### Calculated band gap and lattice parameter b for crystals of space group Fmm2 that contain sulfur

We calculated band gap and lattice parameter b for 9 crystals of space group Fmm2 that contain sulfur. The runs used PBEsol in GPAW 26.7.0. Results are in the table.

| crystal | band gap (eV) | b (Å) |
|---|---|---|
| Ga2Tl2TeSe2S | 0.16 | 11.43 |
| In4Te2SeS | 0.00 | 11.38 |
| Cs4Si3S3 | 0.00 | 10.31 |
| Cs4Ge3S3 | 0.00 | 10.13 |
| Cs4Sn3S3 | 0.00 | 9.88 |
| Cu2HgGeTe2S2 | 0.00 | 8.24 |
| Mg3ZnSe2S2 | 2.38 | 8.12 |
| Zn2Cd2SeS3 | 1.16 | 7.98 |
| CoCu2SnS4 | 0.00 | 7.57 |

Knowing the lattice parameter b of a crystal in this table does not help predict its band gap. Moving down the group in Cs4Si3S3 10.31 Å, Cs4Ge3S3 10.13 Å, Cs4Sn3S3 9.88 Å, the lattice parameter b decreases every time.